## The elastic constant C44 and maximum zone-centre phonon frequency without LO shift of crystals with the Heusler structure

Below, the elastic constant C44 and maximum zone-centre phonon frequency without LO shift of 15 crystals with the Heusler structure are shown. These values were obtained from LDA calculations in GPAW.

```
crystal  C44 (GPa)  max. phonon at Γ, no LO shift (cm⁻¹)
MnCrGe2         14                                232.80
Ti2MnCr         26                                282.53
NaLi2As         36                                341.31
Li2CuBi         44                                340.51
YAg2Sn          44                                161.07
Ga2CuIr         57                                193.40
ScGaAg2         57                                225.82
TaGaCu2         59                                193.87
Li2AlAg         59                                422.93
Cd2AgAu         61                                138.71
TiGaAu2         64                                170.00
TiTaCu2         65                                240.66
NbAlCu2         76                                275.97
Ni2AgSn         87                                216.01
Al2NiCu        122                                325.23
```

- At the top of the range in elastic constant C44 stands Al2NiCu, with 122 GPa. At the bottom stands MnCrGe2, with 14 GPa.
- For these crystals, the maximum zone-centre phonon frequency without LO shift cannot be told from the elastic constant C44. No clear relation is found.
- Averaged over the 3 crystals that contain aluminium, the elastic constant C44 is 86 GPa. Averaged over the others, it is 51 GPa.